Computed distance to the site's neighbours, change in volume per atom and maximum gap near the Fermi level across point defects in crystals that contain oxygen

Listed here are 13 point defects in crystals that contain oxygen with their distance to the site's neighbours, change in volume per atom and maximum gap near the Fermi level, each obtained from an r2SCAN calculation in the unnamed code.

```
crystal     crystal structure                                                               defect  mean distance to neighbours (Å)  change in volume (%)  max. gap near the Fermi level (eV)
Mg2ZnO3                 P-3m1                                           Na-doped, cell of 24 atoms                           2.2262                 1.486                               3.705
ScSbO4                    I-4                                           Cd-doped, cell of 48 atoms                           2.1234                -3.039                               3.635
K2Ge2Pb2O7                P-3                                           Cs-doped, cell of 39 atoms                           3.0815                 2.167                               3.567
CaSc2O4                  Cmcm                                           Na-doped, cell of 42 atoms                           2.4532                -0.070                               3.427
Sr3V2O8                  R-3m                                            S-doped, cell of 52 atoms                           2.1411                 2.822                               3.422
Sr2TaAlO6               Fm-3m                                                              8.33% S                           2.3888                 8.971                               3.154
SrO2                     Cmcm                                                               25% Ba                           2.6540                 5.671                               2.937
YNbO4                    C2/c                                                              3.12% N                           1.9666                 0.301                               2.329
TiO2                 I4_1/amd                                                               10% Pd                           1.9823                 0.524                               1.964
Ta2O5                    Pmmn                                                              12.5% V                           1.9163                -1.703                               1.902
In2Ge2O7                Fd-3m                                           Sb-doped, cell of 44 atoms                           1.9707                 3.099                               1.790
ScGaCu2O4               P-3m1                                           Zn-doped, cell of 32 atoms                           2.1224                 0.856                               1.708
Zn3CdO4                    Pm  Al-doped, −1.5% biaxial strain in the (001) plane, cell of 32 atoms                           1.7891                -0.084                               0.866
```

At 3.705 eV, the maximum gap near the Fermi level of Na-doped Mg2ZnO3 is the largest in the set, while Al-doped Zn3CdO4 comes lowest with 0.866 eV. Looking across the table, maximum gap near the Fermi level and distance to the site's neighbours tend to rise together, although the trend is not strict. For Cd-doped ScSbO4 and SrO2 with 25% Ba, things go the other way: Cd-doped ScSbO4 leads in maximum gap near the Fermi level with 3.635 eV against 2.937 eV, but its distance to the site's neighbours is smaller, at 2.1234 Å compared with 2.6540 Å. With almost equal maximum gaps near the Fermi level, 3.635 eV for Cd-doped ScSbO4 and 3.567 eV for Cs-doped K2Ge2Pb2O7, the two still differ in distance to the site's neighbours: 2.1234 Å against 3.0815 Å.